### The Debye temperature, Poisson's ratio and shear modulus of crystals of three elements

Here we have 15 crystals of three elements. For each one the table gives the Debye temperature, Poisson's ratio and shear modulus. These are calculated values, from PET-OMat-S runs in UPET 0.3.1.

| crystal | structure | elastic Debye temperature (K) | Poisson's ratio | shear modulus (GPa) |
|---|---|---|---|---|
| VMo7C4 | P3m1 | 563 | 0.27 | 133.09 |
| WMoO6 | P6/mmm | 606 | 0.23 | 105.85 |
| CoNiPt | I4mm | 379 | 0.28 | 97.08 |
| Ni2CuIr | Pmmm | 380 | 0.31 | 87.94 |
| CoPtSi2 | Pm | 413 | 0.30 | 83.39 |
| MnFe2Co2 | C2/m | 467 | 0.25 | 83.11 |
| Mn2Fe2Co | C2/m | 456 | 0.31 | 77.90 |
| Pd3PtSi4 | Cmc2_1 | 349 | 0.33 | 57.57 |
| Hf4CdPt | C2/m | 224 | 0.33 | 46.31 |
| CoSnPb | Ima2 | 227 | 0.29 | 36.78 |
| PdPt3Bi8 | R-3 | 132 | 0.39 | 16.77 |
| NiAuSn8 | C222 | 160 | 0.36 | 15.62 |
| MgHgSe2 | P-4m2 | 181 | 0.34 | 15.16 |
| Cd3HgSe4 | P-43m | 169 | 0.35 | 14.59 |
| Na5Br2Cl3 | Immm | 256 | 0.25 | 12.99 |

A rough rule holds in this set. A higher Poisson's ratio tends to come with a lower Debye temperature. Treat it as a tendency only. Not every pair follows the trend. For Mn2Fe2Co the Poisson's ratio is 0.31 and the Debye temperature is 456 K. For Na5Br2Cl3 they are 0.25 and 256 K. So Mn2Fe2Co has the higher Poisson's ratio, but its Debye temperature is higher.

Another exception is Ni2CuIr compared with CoSnPb. The Poisson's ratio of Ni2CuIr is higher (0.31 vs. 0.29). Its Debye temperature, however, is higher (380 K vs. 227 K). Which crystal has the highest Poisson's ratio? It is PdPt3Bi8, at 0.39. The lowest belongs to WMoO6, at 0.23.